# Results for crystals that contain zirconium: bulk modulus, Poisson's ratio and maximum zone-centre phonon frequency without LO shift

The following table gives calculated values for 8 crystals that contain zirconium: the bulk modulus, Poisson's ratio and maximum zone-centre phonon frequency without LO shift, obtained with MACE-MPA-0+D3(BJ) in MACE 0.3.16.

```
crystal            bulk modulus (GPa)  Poisson's ratio  max. phonon at Γ, no LO shift (cm⁻¹)
Zr2HfSiO8 (I-4)                 214.2            0.429                                   783
Ce3ZrO8 (P4/mmm)                199.9            0.342                                   602
ZrGeO4 (P2_1/c)                 191.5            0.283                                   752
ZrGeO4 (I-4m2)                  171.0            0.358                                   697
BaZr2PbO6 (Fm-3m)               162.6            0.280                                   796
ZrSnS4 (Imma)                    51.1            0.291                                   328
ZrTiP2Cl2 (Pm)                   25.2            0.290                                   330
ZrHfCl8 (P2)                     13.6            0.271                                   388
```

The highest bulk modulus belongs to Zr2HfSiO8, at 214.2 GPa. The lowest bulk modulus belongs to ZrHfCl8, at 13.6 GPa. There is a general trend in the table. When the Poisson's ratio is higher, the bulk modulus is in most cases higher as well. An exception can be seen in ZrSnS4 and ZrGeO4 (P2_1/c). With a Poisson's ratio of 0.291 against 0.283, ZrSnS4 has the higher Poisson's ratio, and still its bulk modulus is lower: 51.1 GPa against 191.5 GPa for ZrGeO4 (P2_1/c). Averaged over the 5 crystals that contain oxygen, the bulk modulus comes to 187.8 GPa, compared with 30.0 GPa for the rest.

Calculations of this kind do not show whether all of these crystals can be made, and some of them exist only on paper.